## Sheets that contain sulfur: calculated minimum direct gap and ionisation energy

For 9 sheets that contain sulfur, the minimum direct gap and ionisation energy were calculated with HSE06+D3(BJ) using VASP 6.6.1, and the results are given below. These calculations start from structures relaxed with another method, PBE+D3(BJ).

| crystal | form | minimum direct gap (eV) | ionisation energy (eV) |
|---|---|---|---|
| Sb4Se3S3 | 2 layers | 1.66 | 5.476 |
| BiSbS3 | 2 layers | 1.07 | 6.066 |
| Bi2Se2S | single layer | 1.79 | 6.418 |
| Bi2S3 | parallel, S over a deeper S | 1.30 | 6.463 |
| Al2SeS | single layer | 3.52 | 6.609 |
| SnSeS | single layer | 1.82 | 6.678 |
| GaS | single layer | 3.72 | 6.861 |
| InS | single layer | 2.91 | 6.953 |
| SnS2 | parallel, S over Sn | 2.44 | 7.319 |

As a tendency, the minimum direct gap grows with the ionisation energy across these crystals. Compare SnS2 and Al2SeS: the ionisation energy is 7.319 eV for SnS2 and 6.609 eV for Al2SeS, yet the minimum direct gap of SnS2, 2.44 eV, is smaller than that of Al2SeS, 3.52 eV.